## Table of distance to the site's neighbours and density of states near the Fermi level: tin-doped crystals that contain arsenic

This table holds distance to the site's neighbours and density of states near the Fermi level of 9 tin-doped crystals that contain arsenic. Each value is an r2SCAN result from VASP.

```
crystal,crystal structure,defect,mean distance to neighbours (Å),DOS within 0.4 eV of the Fermi level (states/eV per atom)
Al2AsN,Cm,"Sn-doped, cell of 32 atoms",2.1437,0.10
Ga2InSb2As,P3m1,"Sn-doped, cell of 24 atoms",2.7176,0.10
ZrCuSiAs,P4/nmm,"Sn-doped, cell of 32 atoms",2.7216,0.20
BaCu4As2,R-3m,"Sn-doped, cell of 28 atoms",2.6543,0.27
PdAs2,Pa-3,"Sn-doped, cell of 24 atoms",2.6093,0.28
YCuAs2,P4/nmm,"Sn-doped, cell of 32 atoms",2.5928,0.29
Rh2As,antifluorite,"Sn-doped, cell of 24 atoms",2.5925,0.42
SrPd2As2,I4/mmm,"Sn-doped, cell of 25 atoms",2.6986,0.42
NbMoAs2,P-3m1,"Sn-doped, cell of 32 atoms",2.7468,0.46
```

Of all entries, Sn-doped NbMoAs2 shows the largest distance to the site's neighbours (2.7468 Å) and Sn-doped Al2AsN the smallest (2.1437 Å). Sorting by density of states near the Fermi level does not bring out any clear order in distance to the site's neighbours.